# Distance to the site's neighbours, change in volume per atom, density of states near the Fermi level and substitution energy calculated for point defects in crystals that contain germanium

The table contains 6 point defects in crystals that contain germanium together with their distance to the site's neighbours, change in volume per atom, density of states near the Fermi level and substitution energy, which were calculated with PBE in VASP 6.6.1.

| crystal | crystal structure | defect | mean distance to neighbours (Å) | change in volume (%) | DOS within 0.4 eV of the Fermi level (states/eV per atom) | substitution energy (eV) |
|---|---|---|---|---|---|---|
| Pt4Si3Ge | Pm | Sb-doped, cell of 32 atoms | 2.7816 | 2.54 | 0.28 | 1.2 |
| Ti3V2Ge3 | P6_3/mcm | W-doped, cell of 32 atoms | 2.6415 | 0.75 | 0.77 | 0.8 |
| SnGeSiC | R3m | Bi-doped, cell of 32 atoms | 2.6276 | 3.84 | 0.21 | 1.3 |
| BaAlGe | P-6m2 | Ga-doped, +2.25% biaxial strain in the (0001) plane, cell of 24 atoms | 2.6000 | -0.17 | 0.55 | -0.2 |
| Co2NiSiGe | P-6m2 | Fe-doped, +1.5% biaxial strain in the (0001) plane, cell of 30 atoms | 2.4457 | -0.76 | 0.93 | 0.3 |
| Si4Ge3C | P-43m | In-doped, cell of 32 atoms | 2.2995 | 1.97 | 0.17 | 0.7 |

When the crystals were compared, those with a higher density of states near the Fermi level mostly had a smaller change in volume per atom. The trend was broken by Sb-doped Pt4Si3Ge and In-doped Si4Ge3C: although the density of states near the Fermi level of Sb-doped Pt4Si3Ge (0.28 states/eV per atom) was higher than that of In-doped Si4Ge3C (0.17 states/eV per atom), its change in volume per atom (2.54 %) was larger than that of In-doped Si4Ge3C (1.97 %). Only neutral defects were considered, with energies given relative to exchanging atoms with the pure elements.